The table lists the volume per atom and density of 16 crystals that contain hydrogen, calculated with PBE in VASP 6.6.1.

\begin{tabular}{lrrr}
\hline
crystal & structure & volume per atom (Å³) & density (g/cm³) \\
\hline
CuH5 & F-43m & 4.78 & 4.0 \\
CuH3 & Fm-3m & 5.35 & 5.2 \\
ScH3 & P6\_3/mmc & 7.48 & 2.7 \\
Be2H3 & P1 & 7.74 & 0.9 \\
NaRhH6 & Pm-3 & 7.82 & 3.5 \\
BeH2 & P2 & 8.56 & 0.7 \\
MgPb2H6N & Fm-3m & 10.19 & 7.5 \\
NaBeH2 & Immm & 10.94 & 1.3 \\
TiH2 & CdI2 type & 11.08 & 2.5 \\
Zn2H & I4\_1/amd & 12.28 & 5.9 \\
NaH2 & P3m1 & 12.45 & 1.1 \\
Zr2PbH6 & Fm-3m & 13.58 & 5.4 \\
SnH2Br2 & I4/mmm & 18.87 & 4.9 \\
Mg8H & P-3m1 & 20.39 & 1.8 \\
CsH6 & P1 & 25.28 & 1.3 \\
CsH & P6\_3/mmc & 39.43 & 2.8 \\
\hline
\end{tabular}

CsH has the largest volume per atom in the table, at 39.43 Å³, and CuH5 the smallest, at 4.78 Å³. Across these crystals, knowing the density tells little about the volume per atom. The density follows from the mean atomic mass over the volume per atom. For a mass in u and a volume in Å³, the factor 1.6605 converts the quotient to g/cm³.